### Minimum optical phonon frequency, transverse speed of sound and band gap for crystals of space group Pmm2

Listed are 17 crystals of space group Pmm2 with their minimum optical phonon frequency, transverse speed of sound and band gap, all computed at the PBE level in VASP.

| crystal | min. optical phonon at Γ (cm⁻¹) | transverse speed of sound (km/s) | band gap (eV) |
|---|---|---|---|
| CaCdAsI | 31.9 | 1.2 | 1.1 |
| CaCdAsBr | 29.6 | 1.3 | 1.1 |
| ZnCdHg2Te4 | 22.9 | 1.5 | 0.0 |
| InAuPdPt | 72.4 | 1.6 | 0.0 |
| MgCd2HgSe4 | 27.1 | 1.7 | 0.5 |
| In4Sb3P | 39.4 | 2.0 | 0.0 |
| MgCdPCl | 53.0 | 2.1 | 1.5 |
| ZnCdSeS | 60.2 | 2.1 | 0.9 |
| Cs2TaNbO6 | 55.6 | 2.3 | 1.9 |
| AgIrW2 | 81.4 | 2.6 | 0.0 |
| AlGaIn2AsP3 | 64.1 | 2.9 | 0.8 |
| AlGaSbP | 75.9 | 3.0 | 0.2 |
| ZrWC2 | 115.1 | 3.0 | 0.0 |
| PtIrWMo | 104.0 | 3.1 | 0.0 |
| TaWMo2P4 | 75.2 | 3.8 | 0.0 |
| TaMoN2 | 165.7 | 3.9 | 0.0 |
| VWC2 | 203.7 | 4.2 | 0.0 |

Of these crystals, VWC2 has the highest minimum optical phonon frequency, at 203.7 cm⁻¹, and ZnCdHg2Te4 the lowest minimum optical phonon frequency, at 22.9 cm⁻¹. Transverse speed of sound and minimum optical phonon frequency tend to rise together: a higher transverse speed of sound mostly means a higher minimum optical phonon frequency. MgCdPCl and InAuPdPt run against the tendency. MgCdPCl has the higher transverse speed of sound, 2.1 km/s against 1.6 km/s, yet the lower minimum optical phonon frequency, 53.0 cm⁻¹ against 72.4 cm⁻¹. TaWMo2P4 is also an exception: its transverse speed of sound is higher than that of ZrWC2 (3.8 km/s against 3.0 km/s), yet its minimum optical phonon frequency, 75.2 cm⁻¹, is lower than the 115.1 cm⁻¹ of ZrWC2.